Calculated minimum optical phonon frequency, Young's modulus and formation energy for crystals of space group Fmm2

Here 10 crystals of space group Fmm2 appear with their minimum optical phonon frequency, Young's modulus and formation energy, each computed with PET-MAD-S 1.6 using UPET 0.3.1.

| crystal | min. optical phonon at Γ (cm⁻¹) | Young's modulus (GPa) | formation energy (eV/atom) |
|---|---|---|---|
| ZnRh2Ge3 | 66 | 121.12 | −0.26 |
| Ag2HgSnTe2S2 | 20 | 33.82 | −0.23 |
| InRh2Ge3 | 76 | 121.38 | −0.26 |
| ZnCu2PbSe2S2 | 63 | 62.83 | −0.45 |
| NbWMoSi6 | 151 | 366.75 | −0.40 |
| TaWMoSi6 | 139 | 369.55 | −0.37 |
| VWMoSi6 | 154 | 394.81 | −0.40 |
| W5Si7Ge3 | 95 | 379.27 | −0.16 |
| ZrTa2MoSi2 | 119 | 236.41 | −0.57 |
| TiZnCu2Se2S2 | 68 | 54.78 | −0.83 |

The formation energy peaks at −0.16 eV/atom for W5Si7Ge3 and bottoms out at −0.83 eV/atom for TiZnCu2Se2S2. The minimum optical phonon frequency and the formation energy show no clear relation in this table.